**Crystals that contain nickel: calculated density of states near the Fermi level and Fermi velocity**

The table below lists the density of states near the Fermi level and Fermi velocity of 13 crystals that contain nickel, calculated with r2SCAN in Quantum ESPRESSO. The structures entering these calculations had been optimized with PBE. Unlike the other columns, the mean atomic mass is determined by the formula alone and is not a result of the calculations.

```
crystal   structure  DOS within 0.2 eV of the Fermi level (states/eV per atom)  mean Fermi velocity (×10⁵ m/s)  mean atomic mass (u)
Ni3Pt          Cmmm                                                        1.2                             2.9                    93
CoNi2Pd      P4/mmm                                                        0.9                             3.6                    71
FeCoNiPd       Pmmm                                                        0.6                             3.9                    70
MnFeNiPd       Pmmm                                                        0.5                             4.9                    69
MnCoNiRu       Pmmm                                                        1.1                             2.9                    68
MnCoNi         P3m1                                                        0.9                             3.1                    58
MnFeNi2      P4/mmm                                                        0.5                             4.8                    57
CoNiSi2      P4/mmm                                                        0.5                             4.2                    43
NiSi           Pmmn                                                        0.3                             6.1                    43
NiSi      NiAs type                                                        0.4                             7.3                    43
TiNiSi2      P4/mmm                                                        0.4                             4.6                    41
NiSi2        I4/mmm                                                        0.5                             6.7                    38
CoNiB2       P4/mmm                                                        0.3                             5.9                    35
```

Separating the 5 crystals that contain silicon from the others gives mean values of the Fermi velocity of 5.8 ×10⁵ m/s and 4.0 ×10⁵ m/s, respectively. For most of the crystals, a higher density of states near the Fermi level goes together with a lower Fermi velocity. An exception is NiSi2: its density of states near the Fermi level (0.5 states/eV per atom) is higher than that of TiNiSi2 (0.4 states/eV per atom), yet its Fermi velocity (6.7 ×10⁵ m/s) is higher than that of TiNiSi2 (4.6 ×10⁵ m/s).